## Crystals that contain strontium: formation energy and maximum atomic spin moment

These are my PBEsol results from VASP for 8 crystals that contain strontium, listing the formation energy and maximum atomic spin moment of each.

```
crystal	structure	formation energy (eV/atom)	max. spin moment of an atom (μB)
Sr2LaRuO6	R-3	-2.4685	1.97
Sr2RuBiO6	C2/m	-1.9172	1.92
Sr2TiCrO6	Fm-3m	-2.9066	1.81
SrMnCuAs2	I-4m2	-0.5485	3.34
Sr2MnGaO5F	Pmmm	-2.4946	2.62
Sr2Mn2SiGe	Pmm2	-0.0686	3.55
Sr2FeMoSe6	Fm-3m	-0.7111	2.89
SrCaZrVO6	Pmmm	-3.0328	0.89
```

Crystals with a higher formation energy mostly have a larger maximum atomic spin moment as well, though not in every case. One case that doesn't fit is Sr2RuBiO6 compared with Sr2MnGaO5F. The formation energy of Sr2RuBiO6 is −1.9172 eV/atom and that of Sr2MnGaO5F is −2.4946 eV/atom, but the maximum atomic spin moment of Sr2RuBiO6 (1.92 μB) is smaller than the 2.62 μB of Sr2MnGaO5F. Sr2Mn2SiGe has the highest formation energy in the table at −0.0686 eV/atom, and SrCaZrVO6 has the lowest formation energy at −3.0328 eV/atom.